**Boron-doped crystals that contain carbon, calculated substitution energy, change in volume per atom and distance to the site's neighbours**

This table contains 10 boron-doped crystals that contain carbon and their substitution energy, change in volume per atom and distance to the site's neighbours, each calculated with PET-OMat-S in UPET.

```
crystal     crystal structure                     defect  substitution energy (eV)  change in volume (%)  mean distance to neighbours (Å)
SiCO4                  C222_1  B-doped, cell of 24 atoms                      −2.3                   3.5                           1.4632
Si5C                    I-4m2  B-doped, cell of 30 atoms                      −0.7                   1.0                           2.1282
Si5Ge2SnC4               P3m1  B-doped, cell of 36 atoms                      −0.4                   1.0                           2.0417
HfTaC2                 P4/mmm  B-doped, cell of 32 atoms                       0.2                   0.6                           2.2945
ZrTa2C3                 P-3m1  B-doped, cell of 36 atoms                       0.5                   0.5                           2.3186
ZrTiCN                   P4mm  B-doped, cell of 32 atoms                       0.8                   0.6                           2.2510
Hf2TiC3                 P-3m1  B-doped, cell of 24 atoms                       1.2                   0.9                           2.3107
Si3SnC4                 P-43m  B-doped, cell of 32 atoms                       1.2                   1.3                           2.0222
TiC                  P6_3/mmc  B-doped, cell of 32 atoms                       1.7                   0.9                           2.1625
SiC               zinc blende  B-doped, cell of 54 atoms                       2.1                   1.0                           1.9279
```

Of the crystals listed, B-doped ZrTa2C3 has the largest distance to the site's neighbours (2.3186 Å) and B-doped SiCO4 the smallest distance to the site's neighbours (1.4632 Å). Crystals with a larger change in volume per atom tend to have a smaller distance to the site's neighbours.

The tendency does not hold for B-doped Hf2TiC3 and B-doped ZrTiCN. The change in volume per atom of B-doped Hf2TiC3 is larger, 0.9 % against 0.6 %, but its distance to the site's neighbours, 2.3107 Å, is larger than that of B-doped ZrTiCN, 2.2510 Å. For the 5 crystals that contain silicon, the mean distance to the site's neighbours is 1.9166 Å. For the remaining crystals it is 2.2675 Å. The defects considered are neutral. Their energies are given relative to the pure elements as the source and sink of atoms.